For 11 crystals of space group Pmma we calculated the formation energies with r2SCAN in GPAW 26.7.0, and the table collects the results. The column with the mean atomic mass needs no calculation at all. You can read it off the formula.

```
crystal    formation energy (eV/atom)  mean atomic mass (u)
TiNbO4                        -2.9184                  34.1
NaLaZr2O6                     -3.4782                  44.0
IrMoO5                        -1.4345                  52.6
YHfNO2                        -2.7847                  62.7
LuHfNO2                       -2.6375                  79.9
ScHfGa4                       -0.4895                  83.7
NbWAsC                        -0.0764                  90.9
GeSn                           0.0686                  95.7
Cu3AuSn4                      -0.0069                 107.8
TiPt                          -0.9808                 121.5
IrMo                          -0.3384                 144.1
```

If you scan the formation energy column, the top value belongs to GeSn with 0.0686 eV/atom and the bottom value to NaLaZr2O6 with -3.4782 eV/atom. The mean atomic mass and the formation energy mostly go up together here. Where the mean atomic mass is higher, the formation energy is usually higher too. One pair that breaks the pattern is TiPt and NbWAsC. The mean atomic mass of TiPt is 121.5 u and that of NbWAsC is 90.9 u, yet the formation energy of TiPt, -0.9808 eV/atom, is lower than the -0.0764 eV/atom of NbWAsC. IrMo and GeSn break the pattern too. IrMo has the higher mean atomic mass of the two (144.1 u against 95.7 u), but its formation energy of -0.3384 eV/atom is lower than the 0.0686 eV/atom of GeSn.

Calculations like these do not tell us whether all of these crystals can be made, and some exist only on paper.